We begin with a table of 16 crystals of space group Pmma. It shows the bulk modulus, formation energy, Young's modulus and mean nearest-neighbour distance of each crystal, calculated in UPET 0.3.1 with PET-OMAD-S.

| crystal | bulk modulus (GPa) | formation energy (eV/atom) | Young's modulus (GPa) | mean nearest-neighbour distance (Å) |
|---|---|---|---|---|
| SiGe | 76.4 | 0.0104 | 113.0 | 2.381 |
| Ti6AlInC2 | 147.4 | -0.6367 | 215.2 | 2.250 |
| ZrHfNb2W2 | 170.8 | -0.0348 | 124.8 | 2.847 |
| Ti2TaVMo2 | 171.2 | 0.1115 | 140.9 | 2.678 |
| ZrHfTa2W2 | 173.8 | -0.0546 | 130.2 | 2.840 |
| Nb3W | 175.6 | -0.0088 | 113.5 | 2.777 |
| ZrHfV2W2 | 176.2 | -0.0888 | 121.2 | 2.760 |
| Pt2SiGe | 178.3 | -0.5221 | 154.4 | 2.484 |
| ZrHfV2Re2 | 181.4 | -0.3280 | 125.0 | 2.729 |
| CaZrIr4 | 204.4 | -0.5497 | 220.0 | 2.718 |
| NbPt | 225.4 | -0.6542 | 260.7 | 2.777 |
| TaPt | 253.0 | -0.6608 | 286.1 | 2.783 |
| ZrTaN2 | 273.7 | -1.5989 | 394.6 | 2.225 |
| PtW | 306.9 | -0.2590 | 380.6 | 2.731 |
| TaMoN2 | 327.0 | -0.8643 | 428.2 | 2.169 |
| IrW | 333.5 | -0.3065 | 425.3 | 2.713 |

The formation energy ranges from -1.5989 eV/atom for ZrTaN2 to 0.1115 eV/atom for Ti2TaVMo2. The table suggests an inverse connection between formation energy and Young's modulus. Crystals with a higher formation energy usually show a lower Young's modulus. The trend does not hold for Ti2TaVMo2 and ZrHfV2W2. Although the formation energy of Ti2TaVMo2 is higher (0.1115 eV/atom compared with -0.0888 eV/atom), its Young's modulus of 140.9 GPa is higher than the 121.2 GPa of ZrHfV2W2. The series ZrHfV2W2 -0.0888 eV/atom, ZrHfNb2W2 -0.0348 eV/atom, ZrHfTa2W2 -0.0546 eV/atom is instructive. Only one element changes, moving down a group of the periodic table, but the formation energy does not change in one direction throughout.